Below are the transverse speed of sound, mean nearest-neighbour distance, Poisson's ratio and bulk modulus of 16 elemental crystals. All values were calculated with CHGNet 0.3.0 in the chgnet package.

| crystal | structure | transverse speed of sound (km/s) | mean nearest-neighbour distance (Å) | Poisson's ratio | bulk modulus (GPa) |
|---|---|---|---|---|---|
| Ti | P6/mmm | 0.9 | 2.72 | 0.473 | 67 |
| Zr | hcp | 1.2 | 3.21 | 0.452 | 94 |
| Pt | R-3m | 1.1 | 2.81 | 0.448 | 228 |
| Ti | hcp | 1.4 | 2.89 | 0.446 | 82 |
| Al | fcc | 1.9 | 2.86 | 0.414 | 51 |
| Al | P6_3/mmc | 2.0 | 2.84 | 0.403 | 53 |
| Ag | fcc | 1.3 | 2.94 | 0.394 | 74 |
| Rh | fcc | 2.2 | 2.72 | 0.386 | 227 |
| V | bcc | 2.7 | 2.59 | 0.367 | 161 |
| Ni | fcc | 2.8 | 2.48 | 0.356 | 216 |
| Si | I4/mmm | 3.1 | 2.37 | 0.352 | 64 |
| Co | hcp | 1.9 | 2.48 | 0.350 | 101 |
| Ni | hcp | 3.0 | 2.48 | 0.341 | 224 |
| Co | fcc | 2.2 | 2.48 | 0.332 | 121 |
| Si | diamond | 4.3 | 2.36 | 0.251 | 70 |
| C | diamond | 8.4 | 1.55 | 0.193 | 318 |

At the top of the range in transverse speed of sound stood C with 8.4 km/s, and at the bottom Ti (P6/mmm) with 0.9 km/s. Where the transverse speed of sound was higher, the Poisson's ratio was usually lower. This did not hold for Rh and Co (hcp). Rh had a higher transverse speed of sound (2.2 km/s, against 1.9 km/s for Co (hcp)), and yet its Poisson's ratio was higher: 0.386 against 0.350.